**Crystals that contain nitrogen: Debye temperature, elastic constant C11 and elastic constant C13**

I used UPET 0.3.1 with PET-OMat-S to calculate the Debye temperature, elastic constant C11 and elastic constant C13 of 10 crystals that contain nitrogen, and the table lists the results.

| crystal | structure | elastic Debye temperature (K) | C11 (GPa) | C13 (GPa) |
|---|---|---|---|---|
| ZrMoN2 | R-3m | 458 | 403.53 | 188 |
| RuMoN2 | R-3m | 506 | 449.54 | 184 |
| TaCr2CN2 | P3m1 | 719 | 563.38 | 155 |
| TaN | WC type | 570 | 644.07 | 154 |
| Ti2Ta2VN5 | P-6m2 | 697 | 563.98 | 130 |
| ScInN2 | P4/nmm | 592 | 347.80 | 126 |
| Al3P2N | P3m1 | 544 | 147.71 | 60 |
| MgSnN2 | P3m1 | 474 | 208.00 | 58 |
| Cu2NCl | P3m1 | 281 | 123.00 | 24 |
| Fe2NCl | P3m1 | 365 | 151.21 | 24 |

As a tendency, the elastic constant C11 and the elastic constant C13 rise together: the crystals whose elastic constant C11 is higher are mostly those whose elastic constant C13 is higher. Compared with ZrMoN2, TaN has a higher elastic constant C11, 644.07 GPa against 403.53 GPa. Its elastic constant C13, however, is lower: 154 GPa for TaN and 188 GPa for ZrMoN2.